## Notes on mean nearest-neighbour distance and surface energy in films that contain zirconium

For each of 9 films that contain zirconium, the mean nearest-neighbour distance and surface energy were calculated with rigid-ion Morse, using LAMMPS 22 Jul 2025, and are entered in the table.

```
crystal         crystal structure    film  mean nearest-neighbour distance (Å)  surface energy (J/m²)
ZrSiO4(100)                 I-4m2   7.4 Å                                1.794                  1.659
ZrTiO4(001)                I4_1/a  10.4 Å                                1.898                  1.079
ZrGeO4(100)                  Cmmm  13.2 Å                                1.911                  2.288
ZrTi3O8(100)                 Cmmm   9.7 Å                                1.912                  1.818
MgZrO3(11-20)                 R3c   8.0 Å                                2.021                  2.210
ZrO2(001)                  rutile   8.1 Å                                2.042                  3.005
CaZrO3(100)                  Pnma   5.8 Å                                2.103                  1.990
BaCaZr2O6(100)               Imm2  11.7 Å                                2.160                  1.863
Ba2ZrO4(100)               I4/mmm   8.3 Å                                2.262                  1.195
```

Plotted against the surface energy, the mean nearest-neighbour distance would show no clear pattern for these entries. Ba2ZrO4(100) has the largest mean nearest-neighbour distance, at 2.262 Å. ZrSiO4(100) has the smallest, at 1.794 Å.